For 13 crystals of the Cu3Au type, the lattice parameter a and density were calculated with LDA using VASP 6.6.1, and the results are collected in the table below. Note on the mean atomic mass: it follows from the composition and is not an output of the calculations.

```
crystal  mean atomic mass (u)  a (Å)  density (g/cm³)
AlCu3                      54  3.594                8
V3Pt                       87  3.755               11
Li3Au                      54  3.869                6
ZrRh3                     100  3.880               11
ScPd3                      91  3.908               10
CuAu3                     164  3.942               18
HfRe3                     184  3.963               20
MgAu3                     154  4.032               16
Hg3Pt                     199  4.189               18
LaTl3                     188  4.741               12
Ca3Mg                      36  5.093                2
Ca3Y                       52  5.223                2
K3Li                       31  5.909                1
```

- The density does not appear to follow the lattice parameter a in any consistent way here.
- K3Li tops the table for lattice parameter a with 5.909 Å, while AlCu3 comes last with 3.594 Å.
- For Li3Au, the lattice parameter a is 3.869 Å and the density 6 g/cm³. For CuAu3, the figures are 3.942 Å and 18 g/cm³, so a similar lattice parameter a comes with a clearly different density.